## Results for crystals of two elements: minimum optical phonon frequency, maximum zone-centre phonon frequency without LO shift and longitudinal speed of sound

Listed here are minimum optical phonon frequency, maximum zone-centre phonon frequency without LO shift and longitudinal speed of sound for 8 crystals of two elements. The values were obtained from calculations with PET-OMAD-S in UPET.

| crystal | min. optical phonon at Γ (cm⁻¹) | max. phonon at Γ, no LO shift (cm⁻¹) | longitudinal speed of sound (km/s) |
|---|---|---|---|
| NbMo2 (CdI2 type) | 190 | 225.03 | 5.73 |
| Ga13Ge2 (R-3m) | 34 | 291.34 | 3.67 |
| BeH2 (P3_121) | 253 | 2022.57 | 8.57 |
| In4Au (Ccce) | 24 | 140.93 | 2.66 |
| TaW3 (P2/m) | 134 | 205.71 | 4.58 |
| V2C (CdI2 type) | 236 | 697.38 | 7.51 |
| SiSb2 (Pa-3) | 49 | 250.57 | 3.74 |
| Al3Sn (C2/m) | 34 | 302.27 | 4.26 |

The highest longitudinal speed of sound in the table is found for BeH2 (8.57 km/s), the lowest for In4Au (2.66 km/s). Where the minimum optical phonon frequency is higher, the longitudinal speed of sound is usually higher too. Not all crystals follow this pattern. For SiSb2, the minimum optical phonon frequency is 49 cm⁻¹ and thus higher than the 34 cm⁻¹ of Al3Sn, while the longitudinal speed of sound of SiSb2 (3.74 km/s) is lower than that of Al3Sn (4.26 km/s).